### Defect formation energy and gap between filled and empty levels of tellurium vacancies

For 13 tellurium vacancies, the defect formation energy and gap between filled and empty levels were calculated with PBEsol, using GPAW, and the results are collected in the following table.

| crystal | crystal structure | defect | defect formation energy (eV) | gap between filled and empty levels (eV) |
|---|---|---|---|---|
| Bi3SbTe6 | – | Te vacancy (site 1 of 6), sheet, cell of 19 atoms | 1.296 | 0.526 |
| HgCdTe2 | P3m1 | Te vacancy (next to 1 Cd and 3 Hg), cell of 35 atoms | 2.197 | 0.336 |
| TeO2 | P4_32_12 | Te vacancy, cell of 23 atoms | 1.969 | 1.005 |
| Cd3TeSe2 | P3m1 | Te vacancy (site 2 of 2), cell of 35 atoms | 2.332 | 0.391 |
| HfTeS | – | Te vacancy, sheet, cell of 35 atoms | 2.260 | 0.000 |
| Te11Se | C2 | Te vacancy (site 4 of 6), cell of 35 atoms | 1.058 | 0.000 |
| BiSbTe2Se | – | Te vacancy (site 4 of 4), sheet, cell of 19 atoms | 1.077 | 0.271 |
| Mg3TeC | Pm-3m | Te vacancy, cell of 39 atoms | 3.063 | 0.015 |
| BiSbTe3 | – | Te vacancy (next to 4 Bi and 2 Sb), sheet, cell of 19 atoms | 1.777 | 0.128 |
| CsGaTe2 | C2/c | Te vacancy (site 5 of 5), cell of 31 atoms | 2.201 | 1.054 |
| GaInTeSe | – | Te vacancy, sheet, cell of 35 atoms | 0.826 | 0.928 |
| ScBiSb2Te6 | – | Te vacancy (site 3 of 6), sheet, cell of 19 atoms | 2.126 | 0.300 |
| Cd4TeSeS2 | R3m | Te vacancy, cell of 31 atoms | 1.868 | 0.481 |

In this table, the gap between filled and empty levels and the defect formation energy show no clear relation.